Values of ionisation energy, electron affinity and band gap across films that contain aluminium

For 10 films that contain aluminium, the ionisation energy, electron affinity and band gap were calculated with HSE06@PBE using GPAW and are given below. Prior relaxation of the structures used PBEsol.

| crystal | crystal structure | film | ionisation energy (eV) | electron affinity (eV) | band gap (eV) |
|---|---|---|---|---|---|
| LiAlF4(110) | P-43m | 11.7 Å | 11.57 | 2.7 | 8.8 |
| Al2O3(0001) | P3_121 | 8.3 Å | 8.35 | 3.1 | 5.3 |
| AlGaO3(100) | C2/m | 5.9 Å | 8.55 | 3.5 | 5.0 |
| NaLiAl2Se4(110) | C222_1 | 13.2 Å | 6.12 | 2.7 | 3.4 |
| AlP(11-20) | wurtzite | 17.4 Å | 6.15 | 3.6 | 2.6 |
| AlAgSe2(110) | I-42d | 6.3 Å | 6.50 | 4.4 | 2.1 |
| Al3In2P5(100) | Imm2 | 8.0 Å | 6.04 | 3.9 | 2.1 |
| YAl2InN4(010) | – | 12 Å, Y at the surface | 3.83 | 1.9 | 1.9 |
| Al2GaP3(11-20) | P3m1 | 5.8 Å | 6.08 | 4.9 | 1.2 |
| Na3AlGeSe(010) | Ima2 | 13.8 Å | 2.87 | 1.9 | 1.0 |

The largest band gap belongs to LiAlF4(110) (8.8 eV), the smallest to Na3AlGeSe(010) (1.0 eV). Crystals with a higher ionisation energy tend to have a larger band gap as well. Compared with NaLiAl2Se4(110), AlAgSe2(110) has a higher ionisation energy, 6.50 eV against 6.12 eV, and nevertheless a smaller band gap, 2.1 eV against 3.4 eV.